# Films with (010) faces: band gap, surface energy, ionisation energy and electron affinity

The table lists band gap, surface energy, ionisation energy and electron affinity for 9 films with (010) faces. All values were calculated at the PBEsol level with Quantum ESPRESSO.

```
crystal,crystal structure,film,band gap (eV),surface energy (J/m²),ionisation energy (eV),electron affinity (eV)
AlGa3SbAs3(010),Cm,4.1 Å,1.5,0.5,5.21,3.7
GaAlN2(010),Cm,4.7 Å,1.7,2.2,5.54,3.9
HfTiO4(010),Pc,10.5 Å,3.2,0.8,7.92,4.7
BiF3(010),Pnma,7.2 Å,4.5,0.4,8.40,3.9
Al2GaInS6(010),Cm,5.5 Å,1.8,0.4,6.06,4.2
Sc2GaN3(010),Immm,4.5 Å,1.3,1.0,4.01,2.7
Al2GaIn3As3P3(010),Cm,6.1 Å,0.4,0.8,5.22,4.8
ZnSiAsP(010),Cc,3.9 Å,1.3,0.7,5.65,4.4
SiGeO4(010),Pc,15.3 Å,1.6,1.7,6.76,5.1
```

Band gap and ionisation energy tend to rise together across the table. The tendency does not hold for AlGa3SbAs3(010) compared with ZnSiAsP(010). Although AlGa3SbAs3(010) has the larger band gap (1.5 eV, against 1.3 eV for ZnSiAsP(010)), its ionisation energy of 5.21 eV is lower than the 5.65 eV of ZnSiAsP(010). Among the crystals listed, ionisation energy is highest for BiF3(010) and lowest for Sc2GaN3(010), with 8.40 eV and 4.01 eV respectively.